All values in the table are calculated. They cover the mean nearest-neighbour distance, formation energy, Young's modulus and bulk modulus of 19 crystals that contain bromine and come from PET-MAD-S 1.6 runs in UPET.

<table>
<tr><th>crystal</th><th>structure</th><th>mean nearest-neighbour distance (Å)</th><th>formation energy (eV/atom)</th><th>Young's modulus (GPa)</th><th>bulk modulus (GPa)</th></tr>
<tr><td>Cs5RbBr6</td><td>P2/m</td><td>3.693</td><td>-2.123</td><td>23.5</td><td>13.8</td></tr>
<tr><td>Cs3RbI2Br2</td><td>R-3m</td><td>3.685</td><td>-2.000</td><td>12.8</td><td>9.8</td></tr>
<tr><td>Cs3HBr2</td><td>P-6m2</td><td>3.486</td><td>-1.463</td><td>11.1</td><td>10.7</td></tr>
<tr><td>TlBr</td><td>rock salt</td><td>3.338</td><td>-1.082</td><td>14.0</td><td>18.8</td></tr>
<tr><td>Cs2AgBiI5Br</td><td>I4mm</td><td>3.183</td><td>-1.203</td><td>21.5</td><td>19.7</td></tr>
<tr><td>RbPbIBrCl</td><td>Pmmm</td><td>3.167</td><td>-1.495</td><td>21.8</td><td>19.7</td></tr>
<tr><td>Cs2Pb2Br3Cl3</td><td>Amm2</td><td>3.055</td><td>-1.710</td><td>22.7</td><td>21.1</td></tr>
<tr><td>NaSr2SiBr</td><td>P4mm</td><td>2.998</td><td>-0.816</td><td>22.7</td><td>14.9</td></tr>
<tr><td>Na2LiBr2Cl</td><td>P3m1</td><td>2.803</td><td>-1.938</td><td>31.9</td><td>25.4</td></tr>
<tr><td>Rb2LiRhBr6</td><td>P-3m1</td><td>2.745</td><td>-1.524</td><td>13.6</td><td>13.2</td></tr>
<tr><td>Zr2Ge2PBr</td><td>P4mm</td><td>2.739</td><td>-0.888</td><td>157.8</td><td>101.7</td></tr>
<tr><td>Li4Br3Cl</td><td>Pm-3m</td><td>2.693</td><td>-1.889</td><td>47.5</td><td>29.3</td></tr>
<tr><td>Li4AgBr2Cl3</td><td>Immm</td><td>2.621</td><td>-1.690</td><td>38.0</td><td>33.8</td></tr>
<tr><td>Sc2PBr2Cl</td><td>Pmmm</td><td>2.613</td><td>-1.680</td><td>97.8</td><td>63.1</td></tr>
<tr><td>Na4BrF3</td><td>Pm-3m</td><td>2.560</td><td>-2.478</td><td>51.6</td><td>34.8</td></tr>
<tr><td>PdAsBr</td><td>P2_12_12_1</td><td>2.460</td><td>-0.261</td><td>39.4</td><td>49.9</td></tr>
<tr><td>Cd3Br4F2</td><td>I4/mmm</td><td>2.422</td><td>-1.442</td><td>23.2</td><td>30.7</td></tr>
<tr><td>LiCuBrCl</td><td>P3m1</td><td>2.380</td><td>-1.190</td><td>27.1</td><td>37.8</td></tr>
<tr><td>Cs2SeBrF6</td><td>Fm-3m</td><td>2.302</td><td>-2.070</td><td>10.6</td><td>17.2</td></tr>
</table>

The highest Young's modulus belongs to Zr2Ge2PBr (157.8 GPa), the lowest Young's modulus to Cs2SeBrF6 (10.6 GPa). In most cases a crystal with a higher bulk modulus also has a higher Young's modulus. Compare Cs2AgBiI5Br and Cs5RbBr6: 19.7 GPa against 13.8 GPa for the bulk modulus, but 21.5 GPa against 23.5 GPa for the Young's modulus, so the Young's modulus of Cs2AgBiI5Br is lower despite its higher bulk modulus. The tendency also fails for LiCuBrCl and Li4Br3Cl, where LiCuBrCl has the higher bulk modulus, at 37.8 GPa against 29.3 GPa, while its Young's modulus of 27.1 GPa is lower than the 47.5 GPa of Li4Br3Cl.

These calculations say nothing about whether every crystal here can be made, and some are known only on paper.